Below are the maximum atomic spin moment and density of states near the Fermi level of 8 films that contain cobalt. They were calculated with FLEUR, using LDA. The geometries had been relaxed with a different method, PBE, prior to these calculations.

```
crystal       crystal structure                    film  max. spin moment of an atom (μB)  DOS within 0.2 eV of the Fermi level (states/eV per atom)
CoRu(111)                     –  8 Å, Ru at the surface                              1.13                                                        1.7
Co2Ru(0001)           CdI2 type                   6.2 Å                              1.25                                                        1.6
CoRu3(10-10)                  –  9 Å, Co at the surface                              1.35                                                        1.4
CoRh(111)                     –  8 Å, Rh at the surface                              1.77                                                        1.7
FeCo2(0001)           CdI2 type                  18.5 Å                              2.29                                                        1.4
Fe2CoCu(110)               Pmmm                   8.3 Å                              2.65                                                        1.1
FeCo(110)             CsCl type                  10.1 Å                              2.79                                                        0.8
Fe2CoNi(110)             P4/mmm                   8.2 Å                              2.85                                                        0.9
```

As a tendency, the maximum atomic spin moment was smaller for crystals with a higher density of states near the Fermi level. One exception was CoRh(111): its density of states near the Fermi level was higher than that of Co2Ru(0001) (1.7 states/eV per atom against 1.6 states/eV per atom), yet its maximum atomic spin moment was larger (1.77 μB against 1.25 μB). The mean maximum atomic spin moment was 2.65 μB for the 4 crystals that contain iron, and 1.38 μB for the rest. The calculated maximum atomic spin moment was largest for Fe2CoNi(110) (2.85 μB) and smallest for CoRu(111) (1.13 μB).